### Calculated values of effective electron mass and minimum direct gap: crystals of two elements

This entry collects effective electron mass and minimum direct gap for 13 crystals of two elements. The values come from WC calculations carried out in ABINIT.

| crystal | electron mass (mₑ) | minimum direct gap (eV) |
|---|---|---|
| CsAu (CsCl type) | 0.2 | 1.313 |
| SnO2 (Fd-3m) | 0.2 | 1.471 |
| SnO2 (P3_121) | 0.3 | 1.830 |
| TlCl (rock salt) | 0.3 | 2.109 |
| Rb2Se (antifluorite) | 0.3 | 2.191 |
| CdF2 (fluorite) | 0.4 | 3.420 |
| NaBr (rock salt) | 0.3 | 4.041 |
| BeSe (zinc blende) | 0.3 | 4.253 |
| KBr (rock salt) | 0.4 | 4.361 |
| MgO (rock salt) | 0.3 | 4.614 |
| NaCl (rock salt) | 0.4 | 4.983 |
| CsF (rock salt) | 0.4 | 5.712 |
| LiCl (rock salt) | 0.5 | 6.293 |

Crystals with a larger minimum direct gap generally have a larger effective electron mass as well, though not without exception. MgO and CdF2 run against this trend. The minimum direct gap of MgO is larger (4.614 eV versus 3.420 eV), while its effective electron mass is smaller (0.3 mₑ versus 0.4 mₑ). The largest minimum direct gap here belongs to LiCl (6.293 eV), and the smallest to CsAu (1.313 eV).